We calculated the density and volume per atom of 15 crystals that contain ruthenium with PET-MAD-S 1.6 in UPET. The table gives the values. No calculation was needed for the mean atomic mass, which followed from the formula.

| crystal | density (g/cm³) | mean atomic mass (u) | volume per atom (Å³) |
|---|---|---|---|
| Fe3RuC4 (R3) | 7.4 | 39.6 | 8.9 |
| Ni2RuSi6 (Immm) | 5.3 | 43.0 | 13.6 |
| Al4CuRu (P2_1/m) | 4.7 | 45.4 | 16.1 |
| LaRu4P12 (Im-3) | 5.7 | 53.8 | 15.6 |
| CoRuSi2 (P4/mmm) | 7.9 | 54.0 | 11.4 |
| CuRu2P2I2 (F-43m) | 6.3 | 83.1 | 22.0 |
| NbRu2Mo (I4/mmm) | 10.7 | 97.7 | 15.2 |
| BaRu2As2 (I4/mmm) | 7.6 | 97.9 | 21.5 |
| LaRu2As2 (I4/mmm) | 8.6 | 98.2 | 19.1 |
| Ru3Mo (P-6m2) | 11.8 | 99.8 | 14.0 |
| Rh3Ru7 (P3m1) | 12.4 | 101.6 | 13.6 |
| RhRu (WC type) | 12.5 | 102.0 | 13.6 |
| IrRu3 (Pmm2) | 15.0 | 123.9 | 13.7 |
| PtRu2W (Heusler) | 16.5 | 145.3 | 14.7 |
| Ta3Ru2 (P4/mmm) | 15.3 | 149.0 | 16.2 |

A higher density tended to go with a higher mean atomic mass in this set. The tendency did not hold for Fe3RuC4 and Al4CuRu. Although the density of Fe3RuC4 was higher (7.4 g/cm³, compared with 4.7 g/cm³), its mean atomic mass came out lower (39.6 u, compared with 45.4 u). Al4CuRu had heavier atoms than Fe3RuC4 and was still less dense. The reason was the volume per atom, which was 16.1 Å³ for Al4CuRu and 8.9 Å³ for Fe3RuC4. In this set, the density was highest for PtRu2W, with 16.5 g/cm³, and lowest for Al4CuRu, with 4.7 g/cm³.